**Computed distance to the site's neighbours and change in volume per atom of point defects in crystals that contain lithium**

The values of distance to the site's neighbours and change in volume per atom in the table come from PET-OMat-S calculations in UPET 0.3.1 on 9 point defects in crystals that contain lithium.

```
crystal	crystal structure	defect	mean distance to neighbours (Å)	change in volume (%)
LiLa2FeO6	R-3	Ru-doped, cell of 40 atoms	1.9365	1.27
Li2MnF5	C2/c	Pt-doped, cell of 32 atoms	1.9930	1.58
NaLiTaNbO6	R3	Mn-doped, cell of 40 atoms	2.2653	-0.79
Li3N	P6/mmm	Cd-doped, cell of 32 atoms	2.2978	5.01
Li3BiS3	R3c	12.5% Pb	2.7102	-0.17
CaLiSn	P-6m2	Ni-doped, cell of 36 atoms	2.7113	-1.43
LiCuBr2	Pmn2_1	12.5% Cd	2.8235	3.51
Li3Mg3Ag2	Amm2	In-doped, cell of 32 atoms	3.0068	0.64
LiPt2Sn	P6_3/mmc	In-doped, cell of 32 atoms	3.1351	1.45
```

Cd-doped Li3N shows the largest change in volume per atom in the table (5.01 %), while Ni-doped CaLiSn shows the smallest (-1.43 %). Across the table, the change in volume per atom gives no clear guide to the distance to the site's neighbours.